We used Quantum ESPRESSO 7.5 with PBE to calculate the effective electron mass and effective hole mass of 18 crystals of space group Pmm2. The table shows what came out. We did not need any calculation for the mean atomic mass, because it comes straight from the formula.

| crystal | electron mass (mₑ) | mean atomic mass (u) | hole mass (mₑ) |
|---|---|---|---|
| CsRbNa4B2O6 | 0.45 | 30.6 | 2.67 |
| ZrHf2GeO8 | 0.36 | 54.1 | 1.41 |
| MgZnSeS | 0.18 | 50.2 | 0.44 |
| YSc6InN8 | 0.28 | 36.6 | 0.40 |
| MgZn3Te4 | 0.10 | 91.4 | 0.23 |
| Pb2SeS | 0.13 | 131.4 | 0.13 |
| ZrHf2SiO8 | 0.41 | 50.4 | 1.47 |
| Sc2AlGaIn2N6 | 0.17 | 41.7 | 0.55 |
| BaSrZrSnO6 | 0.40 | 53.1 | 1.26 |
| LaNbPb2O6 | 0.42 | 74.2 | 1.00 |
| MgZn2CdTeS3 | 0.14 | 61.4 | 0.52 |
| TaNbO5 | 0.61 | 50.6 | 1.89 |
| Al3BAs2P2 | 0.36 | 37.9 | 0.28 |
| KScHf2O6 | 2.54 | 53.7 | 1.88 |
| MgZn3Se4 | 0.12 | 67.0 | 0.28 |
| Al5GaAs3P3 | 0.30 | 43.5 | 0.26 |
| ZnCdTe2 | 0.06 | 108.2 | 0.15 |
| Mg2Zn2TeS3 | 0.19 | 50.4 | 0.58 |

Crystals with a larger effective hole mass mostly also have a larger effective electron mass. MgZn2CdTeS3 and Al5GaAs3P3 depart from this pattern. The effective hole mass is larger for MgZn2CdTeS3 (0.52 mₑ) than for Al5GaAs3P3 (0.26 mₑ), yet the effective electron mass of MgZn2CdTeS3, at 0.14 mₑ, is smaller than the 0.30 mₑ found for Al5GaAs3P3. Of all the crystals in the table, KScHf2O6 has the largest effective electron mass (2.54 mₑ) and ZnCdTe2 the smallest (0.06 mₑ).